We calculated the maximum zone-centre phonon frequency without LO shift, formation energy and minimum optical phonon frequency of 7 crystals of space group C2/m with PBE as implemented in Quantum ESPRESSO, and the values are collected in the table.

| crystal | max. phonon at Γ, no LO shift (cm⁻¹) | formation energy (eV/atom) | min. optical phonon at Γ (cm⁻¹) |
|---|---|---|---|
| TiC3O8 | 1063.4 | −0.197 | −850.45 |
| Si3SnO8 | 848.0 | −2.256 | 161.00 |
| Ga2O3 | 713.2 | −1.822 | 104.41 |
| AlIn2Cu3O6 | 664.7 | −1.384 | 60.14 |
| Y3InN4 | 546.0 | −1.210 | 89.98 |
| MgZnO2 | 519.4 | −1.983 | 127.07 |
| Li2ScBiS4 | 306.0 | −1.253 | 72.24 |

In most cases, a higher minimum optical phonon frequency was accompanied by a lower formation energy. Compared with AlIn2Cu3O6, Y3InN4 had a higher minimum optical phonon frequency (89.98 cm⁻¹ against 60.14 cm⁻¹) but a higher formation energy (−1.210 eV/atom against −1.384 eV/atom), contrary to the trend. The minimum optical phonon frequency was highest for Si3SnO8 (161.00 cm⁻¹) and lowest for TiC3O8 (−850.45 cm⁻¹). In the table, imaginary phonon frequencies were listed as negative numbers. Their presence showed that the structure was not stable in the form considered.